The table below lists the minimum direct gap, volume per atom and density of 15 crystals of three elements, all of which were calculated with PBEsol in CP2K.

```json
[
  {"crystal": "MgZn2Se3", "structure": "I-4m2", "minimum direct gap (eV)": 1.4, "volume per atom (Å³)": 23.90, "density (g/cm³)": 4.54},
  {"crystal": "SrMgS2", "structure": "P4/mmm", "minimum direct gap (eV)": 1.5, "volume per atom (Å³)": 22.90, "density (g/cm³)": 3.19},
  {"crystal": "MgSiP2", "structure": "I-42d", "minimum direct gap (eV)": 1.5, "volume per atom (Å³)": 21.10, "density (g/cm³)": 2.25},
  {"crystal": "MgMoO4", "structure": "I4_1/amd", "minimum direct gap (eV)": 3.7, "volume per atom (Å³)": 12.71, "density (g/cm³)": 4.01},
  {"crystal": "LuBO3", "structure": "R-3c", "minimum direct gap (eV)": 5.4, "volume per atom (Å³)": 11.24, "density (g/cm³)": 6.91},
  {"crystal": "B2AsP", "structure": "P3m1", "minimum direct gap (eV)": 2.4, "volume per atom (Å³)": 12.69, "density (g/cm³)": 4.17},
  {"crystal": "AlInAs2", "structure": "P3m1", "minimum direct gap (eV)": 0.2, "volume per atom (Å³)": 26.06, "density (g/cm³)": 4.65},
  {"crystal": "SiSn3O8", "structure": "C2/m", "minimum direct gap (eV)": 0.7, "volume per atom (Å³)": 11.37, "density (g/cm³)": 6.23},
  {"crystal": "HfTiO4", "structure": "I-4m2", "minimum direct gap (eV)": 2.5, "volume per atom (Å³)": 12.49, "density (g/cm³)": 6.44},
  {"crystal": "SnPb4Te5", "structure": "I4/mmm", "minimum direct gap (eV)": 0.4, "volume per atom (Å³)": 34.15, "density (g/cm³)": 7.71},
  {"crystal": "Si2PbC3", "structure": "Imm2", "minimum direct gap (eV)": 0.6, "volume per atom (Å³)": 12.76, "density (g/cm³)": 6.49},
  {"crystal": "ScInN2", "structure": "P3m1", "minimum direct gap (eV)": 1.4, "volume per atom (Å³)": 14.95, "density (g/cm³)": 5.22},
  {"crystal": "Ga2InP3", "structure": "Imm2", "minimum direct gap (eV)": 1.1, "volume per atom (Å³)": 21.96, "density (g/cm³)": 4.38},
  {"crystal": "Ga2AsP", "structure": "Pmn2_1", "minimum direct gap (eV)": 0.7, "volume per atom (Å³)": 21.61, "density (g/cm³)": 4.71},
  {"crystal": "KCdP", "structure": "P4/nmm", "minimum direct gap (eV)": 0.6, "volume per atom (Å³)": 25.18, "density (g/cm³)": 4.01}
]
```

The volume per atom and the minimum direct gap appear to be inversely linked, since a larger volume per atom generally comes with a smaller minimum direct gap in this set. An example that breaks the trend is MgZn2Se3, whose volume per atom of 23.90 Å³ is larger than the 12.76 Å³ of Si2PbC3, but whose minimum direct gap of 1.4 eV is larger than the 0.6 eV of Si2PbC3.